The table lists the work function and mean nearest-neighbour distance of 8 films with (0001) faces, as calculated with PBEsol in CP2K.

```
crystal,crystal structure,film,work function (eV),mean nearest-neighbour distance (Å)
GeSnCl(0001),–,"7 Å, H-capped, Cl at the surface",6.3,2.4019
Ru(0001),hcp,8.6 Å,5.2,2.5896
TaWGe4(0001),–,"9 Å, W at the surface",4.8,2.5929
RhRu(0001),–,"9 Å, Rh at the surface",5.4,2.6103
TaNbGe4(0001),–,"9 Å, Nb at the surface",4.5,2.6355
LuAl3(0001),P6_3/mmc,6.9 Å,3.9,2.8003
AlIn2Ag2(0001),–,"12 Å, Al at the surface",4.3,2.8045
Ba5Sn6Pb9(0001),–,"14 Å, Sn at the surface",3.3,3.3692
```

The largest mean nearest-neighbour distance in the table is found for Ba5Sn6Pb9(0001) (3.3692 Å), the smallest for GeSnCl(0001) (2.4019 Å). A general tendency is observed for the mean nearest-neighbour distance to fall as the work function rises. An exception is formed by RhRu(0001) and Ru(0001): RhRu(0001) has the larger work function (5.4 eV against 5.2 eV), yet its mean nearest-neighbour distance is larger (2.6103 Å against 2.5896 Å).